Change in volume per atom, maximum gap near the Fermi level and distance to the site's neighbours of point defects in crystals that contain arsenic

For 8 point defects in crystals that contain arsenic we compute the change in volume per atom, maximum gap near the Fermi level and distance to the site's neighbours with PBE, using GPAW, and collect the results in the table below.

| crystal | crystal structure | defect | change in volume (%) | max. gap near the Fermi level (eV) | mean distance to neighbours (Å) |
|---|---|---|---|---|---|
| Al2AsP | P-4m2 | Te-doped, cell of 32 atoms | 1.8 | 1.4 | 2.714 |
| Al4AsP3 | P-4m2 | C-doped, +1.5% biaxial strain in the (001) plane, cell of 32 atoms | -2.3 | 1.2 | 2.036 |
| Al2InAsP2 | Cm | 12.5% Se | 1.6 | 0.9 | 2.646 |
| AlGa2As3 | Pm | Si-doped, cell of 24 atoms | -0.2 | 0.5 | 2.436 |
| LiBeAs | P4/nmm | Sn-doped, cell of 24 atoms | 2.4 | 0.5 | 2.517 |
| GaBAs2 | P-4m2 | Si-doped, cell of 32 atoms | 3.0 | 0.4 | 2.439 |
| Ga3AlAs4 | Amm2 | 6.25% Si | -0.1 | 0.4 | 2.430 |
| FeAs2 | Pnnm | 12.5% P | -2.1 | 0.2 | 2.341 |

Crystals with a larger distance to the site's neighbours mostly have a larger change in volume per atom as well. Te-doped Al2AsP and Si-doped GaBAs2 depart from the trend. With a distance to the site's neighbours of 2.714 Å, Te-doped Al2AsP exceeds Si-doped GaBAs2 (2.439 Å), yet the change in volume per atom of Te-doped Al2AsP, 1.8 %, is smaller than that of Si-doped GaBAs2, 3.0 %.

Si-doped GaBAs2 shows the largest change in volume per atom in the table (3.0 %), while C-doped Al4AsP3 shows the smallest (-2.3 %). Si-doped AlGa2As3 and Si-doped GaBAs2 have nearly the same distance to the site's neighbours, 2.436 Å and 2.439 Å, yet their change in volume per atom differs clearly: -0.2 % against 3.0 %.